I ran HSE06 calculations in the unnamed plane-wave code for 20 point defects in crystals that contain oxygen, and the table gives the resulting gap between filled and empty levels and maximum atomic spin moment. All structures had been relaxed with r2SCAN first, and the calculations here were done on those.

```
crystal    crystal structure                                   defect  gap between filled and empty levels (eV)  max. spin moment of an atom (μB)
KNbO3                   P4mm              K vacancy, cell of 29 atoms                                     0.000                               0.2
GeBi2O5               Cmc2_1         F interstitial, cell of 33 atoms                                     0.978                               0.3
BaNiO2                  Cmcm               Cu-doped, cell of 32 atoms                                     2.631                               0.6
Ta2O5                   Cmmm                C-doped, cell of 28 atoms                                     2.104                               1.1
Ag3SeNO3                 R3c                P-doped, cell of 32 atoms                                     0.000                               0.3
BiFeO3                   R3c               Hf-doped, cell of 30 atoms                                     1.131                               4.1
Mg6NiO8                Fm-3m             Mg vacancy, cell of 29 atoms                                     0.217                               0.4
InGaZnO4                 R3m               Na-doped, cell of 49 atoms                                     0.071                               0.3
YAlO3                    R32               Sn-doped, cell of 40 atoms                                     1.260                               0.2
LuYTa2O8                  C2  far pair of N dopants, cell of 24 atoms                                     1.559                               0.6
LiLa2FeO6                R-3      Fe-on-Li antisite, cell of 40 atoms                                     1.206                               3.3
ZnO                 wurtzite               Co-doped, cell of 48 atoms                                     2.019                               2.6
BiVO4               I4_1/amd                                    25% W                                     0.000                               0.4
Cu2GeO4             I4_1/amd               Fe-doped, cell of 28 atoms                                     1.208                               3.5
Sc2AlInO6                 R3               Cd-doped, cell of 40 atoms                                     0.000                               0.1
MgBe3O4                I-42m               Cu-doped, cell of 64 atoms                                     3.350                               0.7
Ba3ZnN2O              P4/mmm               Ge-doped, cell of 28 atoms                                     0.000                               0.2
Al2O3                    R3m               Zn-doped, cell of 35 atoms                                     0.000                               0.1
Si3GeO8                   C2               Ga-doped, cell of 48 atoms                                     0.370                               0.2
TiO2                  rutile                                 12.5% Br                                     1.009                               0.3
```

There was a general tendency for a larger gap between filled and empty levels to go with a larger maximum atomic spin moment. This did not hold for Sn-doped YAlO3 compared with the Mg vacancy in Mg6NiO8. With a larger gap between filled and empty levels of 1.260 eV against 0.217 eV, Sn-doped YAlO3 still had a smaller maximum atomic spin moment, 0.2 μB against 0.4 μB.